### Crystals that contain oxygen: volume per atom and density

Calculated values (BLYP+D4, the unnamed code) of the volume per atom and density are listed for 18 crystals that contain oxygen. No calculation is needed for the mean atomic mass, which follows from the formula.

```
crystal	structure	volume per atom (Å³)	density (g/cm³)	mean atomic mass (u)
Sr3SnO	Pm-3m	27.43	4.81	79.51
Ta2O5	I4/mmm	19.28	5.44	63.13
SrO	rock salt	17.44	4.93	51.81
CaO	rock salt	13.93	3.34	28.04
CdO	rock salt	13.42	7.94	64.20
KTaO3	cubic perovskite	13.09	6.80	53.61
ZnO	wurtzite	12.13	5.57	40.69
HfO2	P2_1/c	11.84	9.84	70.16
TiO2	I4_1/amd	11.54	3.83	26.62
SnO2	fluorite	11.28	7.39	50.24
HfSiO4	I4_1/amd	10.98	6.82	45.10
MnO	rock salt	10.62	5.55	35.47
FeO	rock salt	9.90	6.03	35.92
MgO2	Pa-3	9.62	3.24	18.77
CoO	rock salt	9.59	6.49	37.47
NaCoO2	R-3m	9.57	4.94	28.48
NiO	rock salt	9.44	6.57	37.35
MgO	rock salt	9.38	3.57	20.15
```

Crystals with a larger volume per atom mostly have a higher mean atomic mass as well. Counterexample: CaO and HfSiO4. Volume per atom: 13.93 Å³ and 10.98 Å³. Mean atomic mass: 28.04 u and 45.10 u. So CaO has the larger volume per atom and yet the lower mean atomic mass. A further counterexample is TiO2 compared with CoO. Its volume per atom is larger (11.54 Å³ against 9.59 Å³), and its mean atomic mass is nevertheless lower (26.62 u against 37.47 u).